Band gap, mean nearest-neighbour distance and formation energy in crystals of space group C2/m that contain selenium, computed values

The table lists band gap, mean nearest-neighbour distance and formation energy for 16 crystals of space group C2/m that contain selenium, all calculated at the r2SCAN level with VASP.

| crystal | band gap (eV) | mean nearest-neighbour distance (Å) | formation energy (eV/atom) |
|---|---|---|---|
| FeSe4 | 0.00 | 2.35 | -0.06 |
| Ge4Te3Se | 0.25 | 2.90 | -0.02 |
| CdSn5Se6 | 0.24 | 2.91 | -0.44 |
| Ag3BiSe4 | 0.00 | 2.68 | -0.19 |
| Cu3BiSe4 | 0.00 | 2.51 | -0.17 |
| Cd6Te3Se2S | 0.00 | 2.79 | -0.50 |
| KAg3Se2 | 0.30 | 2.75 | -0.51 |
| Pb4Te2SeS | 0.88 | 3.08 | -0.58 |
| HgSn5Se6 | 0.00 | 2.95 | -0.36 |
| Mg3SnPb2Se6 | 0.88 | 2.84 | -0.97 |
| Sn6Te3Se2S | 0.00 | 3.03 | -0.32 |
| Sn6Te2Se3S | 0.00 | 2.99 | -0.34 |
| Au3BiSe4 | 0.00 | 2.62 | -0.11 |
| KHgSe | 0.92 | 2.94 | -0.80 |
| Zn6Te5Se | 0.00 | 2.74 | -0.27 |
| ZrPtSn2Se8 | 0.42 | 2.60 | -0.67 |

Broadly, where the formation energy is higher, the band gap is smaller. Ge4Te3Se and Cd6Te3Se2S go against this: Ge4Te3Se has the higher formation energy (-0.02 eV/atom against -0.50 eV/atom), yet its band gap is larger, 0.25 eV against 0.00 eV. Series with one element replaced by the next heavier one in its group: Cu3BiSe4 -0.17 eV/atom, Ag3BiSe4 -0.19 eV/atom, Au3BiSe4 -0.11 eV/atom. The formation energy rises at some steps and falls at others. Between Mg3SnPb2Se6 (-0.97 eV/atom) and Ge4Te3Se (-0.02 eV/atom) lies the whole spread of formation energy in this table.